Computed minimum direct gap and effective hole mass for crystals that contain gallium

Calculations with WC, carried out in SIESTA 5.4.2, provided the minimum direct gap and effective hole mass of the 12 crystals that contain gallium given in the table. The geometries were not relaxed in these calculations but had been optimized earlier with PBEsol. Mean atomic masses were obtained from the chemical formulas rather than from the calculations.

```
crystal       structure  minimum direct gap (eV)  hole mass (mₑ)  mean atomic mass (u)
Al2Ga3Sb3As2       Imm2                      0.3             0.1                    78
Ga5SbAs2P2         Imm2                      0.5             0.1                    68
Ga5As4P             R3m                      0.7             0.1                    68
Al2Ga2SbAs3        Fmm2                      0.8             0.1                    67
AlGa2As2P            C2                      1.3             0.2                    58
AlGa4AsP4           R3m                      1.4             0.2                    50
Al4GaAs2P3          R3m                      1.7             0.3                    42
SrGa2As2         P2_1/c                      1.3             0.5                    75
VGaC2            P6_3mc                      1.0             0.8                    36
Y2GaInO6          P-6m2                      2.6             1.1                    46
Y2GaN3             P3m1                      1.4             1.9                    48
Al2Ga2GeO8         C2/m                      3.0             2.9                    30
```

In general, a larger minimum direct gap is accompanied by a larger effective hole mass. One deviation from the trend is found when AlGa4AsP4 is compared with VGaC2: with a larger minimum direct gap (1.4 eV against 1.0 eV), AlGa4AsP4 nevertheless has an effective hole mass that is smaller (0.2 mₑ against 0.8 mₑ). Averaged over the 8 crystals that contain arsenic, the effective hole mass is 0.2 mₑ. For the other crystals, the average is 1.7 mₑ.